The band gaps of crystals that contain niobium

For 14 crystals that contain niobium, the band gaps come from calculations with PBE0@PBE in GPAW. The table collects them. The crystal structures were relaxed beforehand with another method, PBE. The mean atomic mass comes from the formula, not from the calculations.

| crystal | structure | mean atomic mass (u) | band gap (eV) |
|---|---|---|---|
| LiNbO3 | R-3c | 30 | 5.1 |
| LiNbO3 | R-3 | 30 | 6.6 |
| Li2TaNbO6 | P4mm | 38 | 4.4 |
| LaY5Nb2O14 | C2/m | 45 | 5.6 |
| Y2TaNbO8 | P2 | 48 | 6.3 |
| Ba2NbAlO6 | P4/mmm | 49 | 3.1 |
| LaNbO4 | I4_1/a | 49 | 6.9 |
| TaNbO5 | I4mm | 51 | 3.8 |
| CsNbO3 | Amm2 | 55 | 6.3 |
| Ba3SrNb2O9 | P6_3/mmc | 55 | 6.0 |
| LuNbO4 | P2/c | 55 | 6.1 |
| Ta3NbO10 | Pmm2 | 57 | 4.3 |
| NbBiO4 | Cmmm | 61 | 3.5 |
| Ba2LuNbO6 | Fm-3m | 64 | 5.5 |

Of all crystals in the table, LaNbO4 has the largest band gap and Ba2NbAlO6 the smallest. Here the band gap and the mean atomic mass seem unrelated. Neither tracks the other in a clear way.